Minimum optical phonon frequency, Debye temperature and shear modulus for a set of crystals of three elements

Set out below are the minimum optical phonon frequency, Debye temperature and shear modulus of 9 crystals of three elements. Every value was calculated with SevenNet, using SevenNet-l3i5.

\begin{tabular}{lrrrr}
\hline
crystal & structure & min. optical phonon at Γ (cm⁻¹) & elastic Debye temperature (K) & shear modulus (GPa) \\
\hline
Mg4ZnO5 & Immm & 130.46 & 723.32 & 90.37 \\
Co3Ni2Ru & P-3m1 & 54.27 & 423.25 & 77.55 \\
CoNiRu2 & P2/m & 61.10 & 371.63 & 70.03 \\
Ag2Sb8O21 & C2/m & 46.44 & 401.59 & 51.17 \\
Mg3BN3 & P4/mmm & 142.19 & 642.91 & 50.27 \\
ZrCuP & P-62m & 99.09 & 347.72 & 44.77 \\
Al5CuIr & Cm & 93.84 & 335.67 & 37.68 \\
Ge2OF5 & C2/m & -91.12 & 385.83 & 31.21 \\
AgAuSn2 & P3m1 & 23.09 & 134.08 & 12.35 \\
\hline
\end{tabular}

Of the crystals in the table, Mg4ZnO5 has the highest Debye temperature, at 723.32 K, and AgAuSn2 the lowest, at 134.08 K. On the whole, crystals with a higher shear modulus also have a higher Debye temperature, though the tendency is not without exceptions.

The tendency does not hold for CoNiRu2 and Mg3BN3. Although the shear modulus of CoNiRu2 is higher (70.03 GPa as against 50.27 GPa), its Debye temperature of 371.63 K is lower than the 642.91 K of Mg3BN3. The tendency is also broken by ZrCuP and Ge2OF5. Of the two, ZrCuP has the higher shear modulus, 44.77 GPa as against 31.21 GPa, while its Debye temperature (347.72 K) is nonetheless lower than that of Ge2OF5 (385.83 K). Although the shear modulus of Ag2Sb8O21, 51.17 GPa, is close to that of Mg3BN3, 50.27 GPa, their Debye temperatures differ markedly, at 401.59 K and 642.91 K.

In the table of phonon frequencies, a negative value denotes an imaginary frequency, which indicates that the structure is not stable in this form.